### Crystals that contain selenium: band gap and formation energy

All 11 crystals that contain selenium in the table were run with PBEsol in Quantum ESPRESSO, and the columns give band gap and formation energy.

| crystal | band gap (eV) | formation energy (eV/atom) |
|---|---|---|
| CaY2Te3Se (Pm) | 0.305 | -1.58 |
| Ca4Sb2Se (P-6m2) | 1.071 | -1.17 |
| LiIn2AuSe4 (I-4) | 0.288 | -0.54 |
| AlInAg2Se4 (I-4) | 0.427 | -0.47 |
| CdHgSeS (R3m) | 0.000 | -0.37 |
| V2Se5 (Pbam) | 0.000 | -0.32 |
| PdSeS (P2_12_12_1) | 0.000 | -0.29 |
| MnCr3Se4 (P2/m) | 0.000 | -0.27 |
| TaSbSe5 (P2/m) | 0.000 | -0.10 |
| Hg6SeS5 (P-3m1) | 0.000 | -0.07 |
| Au2Se3 (Fdd2) | 0.000 | 0.01 |

The highest formation energy in the table belongs to Au2Se3 at 0.01 eV/atom, and the lowest to CaY2Te3Se at -1.58 eV/atom. In general, a larger band gap goes with a lower formation energy in this table. Not every crystal follows the trend. For Ca4Sb2Se the band gap is 1.071 eV, larger than the 0.305 eV of CaY2Te3Se, and still its formation energy (-1.17 eV/atom) is higher than that of CaY2Te3Se (-1.58 eV/atom).

Keep in mind that PBEsol tends to give band gaps smaller than the measured values.